Crystals that contain boron: effective hole mass and mean nearest-neighbour distance

The values in the following table, the effective hole mass and mean nearest-neighbour distance of 18 crystals that contain boron, were obtained from rev-vdW-DF2 calculations in VASP. Only the mean atomic mass is not a calculated result. It is obtained from the formula.

| crystal | structure | mean atomic mass (u) | hole mass (mₑ) | mean nearest-neighbour distance (Å) |
|---|---|---|---|---|
| Ga2B2AsN3 | Pmm2 | 35 | 1.190 | 1.719 |
| ScBN2 | Pmm2 | 21 | 1.241 | 1.592 |
| GaB4As2N3 | Cm | 30 | 0.471 | 1.602 |
| GaBN2 | P-62m | 27 | 1.172 | 1.565 |
| AlB2N3 | Fmm2 | 15 | 1.109 | 1.497 |
| GaB3AsN3 | Cm | 27 | 0.387 | 1.571 |
| AlB5P6 | Pm | 22 | 0.352 | 1.995 |
| Al2B4As3N3 | Amm2 | 30 | 0.540 | 1.705 |
| GaB3N4 | C2/m | 20 | 0.810 | 1.514 |
| Al4B4PN7 | Pmm2 | 18 | 1.056 | 1.609 |
| B2SeC | R3m | 28 | 0.364 | 1.743 |
| GaB2N3 | Amm2 | 22 | 2.013 | 1.524 |
| AlBN2 | P-6m2 | 16 | 1.730 | 1.660 |
| GaB5N6 | P-62m | 17 | 0.923 | 1.493 |
| B3PN2 | Cmcm | 15 | 0.223 | 1.539 |
| B2SbN3 | C2/m | 31 | 1.727 | 1.556 |
| B2SbN3 | P6_3/mcm | 31 | 1.170 | 1.573 |
| AlBN2 | Amm2 | 16 | 1.224 | 1.560 |

- Among these crystals, B3PN2 has the smallest effective hole mass, 0.223 mₑ, and GaB2N3 the largest, 2.013 mₑ.
- In this table, the effective hole mass and the mean nearest-neighbour distance show no clear relation to each other.
- The mean effective hole mass is 0.544 mₑ for the 3 crystals that contain phosphorus and 1.071 mₑ for those that do not.